The density of states near the Fermi level, substitution energy and change in volume per atom of point defects in crystals that contain niobium

The table covers 19 point defects in crystals that contain niobium. Its columns give the density of states near the Fermi level, substitution energy and change in volume per atom, as calculated with PBE+D3(BJ) in VASP 6.6.1.

| crystal | crystal structure | defect | DOS within 0.4 eV of the Fermi level (states/eV per atom) | substitution energy (eV) | change in volume (%) |
|---|---|---|---|---|---|
| NbWSe2S2 | P3m1 | Bi-doped, cell of 24 atoms | 0.266 | 4.613 | 5.3 |
| NbSnS4 | P-3m1 | Br-doped, cell of 24 atoms | 0.312 | −0.337 | 3.3 |
| NbWS4 | P-6m2 | Bi-doped, cell of 24 atoms | 0.294 | 1.915 | 2.9 |
| NbWMo2S8 | P3m1 | Sc-doped, cell of 36 atoms | 0.320 | 0.087 | 1.7 |
| NbMoS4 | P-6m2 | Sc-doped, cell of 24 atoms | 0.273 | 0.060 | 1.7 |
| NbMoSe4 | P-6m2 | Te-doped, cell of 24 atoms | 0.401 | 0.780 | 1.6 |
| NbWSe3S | P3m1 | Bi-doped, cell of 24 atoms | 0.322 | 1.460 | 1.5 |
| TaNbTe2Se2 | P-6m2 | As-doped, cell of 24 atoms | 0.699 | 1.454 | 1.4 |
| NbTe2 | C2/m | In-doped, cell of 27 atoms | 0.458 | 2.600 | 1.4 |
| Nb2W2Se7S | Pm | Br-doped, cell of 24 atoms | 0.291 | −0.701 | 0.5 |
| ZrNbTeS3 | P3m1 | Sc-doped, cell of 24 atoms | 0.653 | −0.317 | 0.1 |
| HfNbS4 | P-3m1 | Ta-doped, cell of 24 atoms | 0.335 | −0.075 | 0.1 |
| NbSbS4 | P3m1 | Mo-doped, cell of 24 atoms | 0.477 | 1.188 | 0.0 |
| NbSnSe2S2 | P2/m | P-doped, cell of 24 atoms | 0.352 | 1.611 | 0.0 |
| NbWSe4 | P-6m2 | Cl-doped, cell of 24 atoms | 0.303 | −1.052 | −0.3 |
| NbWTe2Se2 | P3m1 | Sb-doped, cell of 24 atoms | 0.458 | 0.823 | −0.8 |
| NbW2MoS8 | P-6m2 | Fe-doped, cell of 36 atoms | 0.323 | 2.729 | −0.9 |
| NbSeS | P-6m2 | Mo-doped, cell of 24 atoms | 0.646 | 0.643 | −1.1 |
| NbMo3Se8 | Pmm2 | Cl-doped, cell of 24 atoms | 0.345 | 0.211 | −1.4 |

No clear link between the substitution energy and the density of states near the Fermi level appears in these data. Bi-doped NbWSe2S2 has the highest substitution energy in the table (4.613 eV). The lowest belongs to Cl-doped NbWSe4 (−1.052 eV). Bi-doped NbWSe3S and As-doped TaNbTe2Se2 have nearly the same substitution energy, 1.460 eV and 1.454 eV. Their density of states near the Fermi level differs clearly, at 0.322 states/eV per atom and 0.699 states/eV per atom.

Each defect is neutral. Its energy is given for atoms exchanged with the pure elements.